For 11 crystals that contain zinc, density, volume per atom, net spin moment per atom and formation energy were computed at the PBE level with the unnamed code, as listed below.

| crystal | density (g/cm³) | volume per atom (Å³) | net moment per atom (μB) | formation energy (eV/atom) |
|---|---|---|---|---|
| ZnCoO2 (Cm) | 5.38 | 12.07 | 0.0 | −1.015 |
| ZnFeNiO4 (Imma) | 5.73 | 10.10 | 0.0 | −1.164 |
| HfMnZn (Ama2) | 10.86 | 15.23 | 0.2 | −0.147 |
| ZnCdCu2F8 (Cccm) | 5.27 | 12.00 | 0.2 | −1.827 |
| ZnCdCu2F8 (I422) | 5.26 | 12.02 | 0.2 | −1.825 |
| ZnCuF4 (I4/mcm) | 5.07 | 11.20 | 0.2 | −1.813 |
| ZnCdCu2F8 (Cmme) | 5.24 | 12.06 | 0.2 | −1.827 |
| Zn2Co6BN (P4/mmm) | 7.98 | 10.60 | 0.3 | −0.047 |
| MnZn5O6 (Cm) | 5.28 | 12.52 | 0.4 | −1.396 |
| MnZn3 (Cu3Au type) | 7.53 | 13.84 | 0.7 | −0.018 |
| Zn2Fe6BN (P4/mmm) | 7.48 | 10.90 | 0.9 | −0.029 |

A higher formation energy tends to go with a higher density in this set. ZnCuF4 and ZnCdCu2F8 (Cccm) go against this: ZnCuF4 has the higher formation energy (−1.813 eV/atom against −1.827 eV/atom), yet its density is lower, 5.07 g/cm³ against 5.27 g/cm³. Mean formation energy: −1.823 eV/atom for the 4 entries that contain copper, −0.545 eV/atom for the rest.

As is usual for PBE, the volumes are likely slightly too large and the densities slightly too low.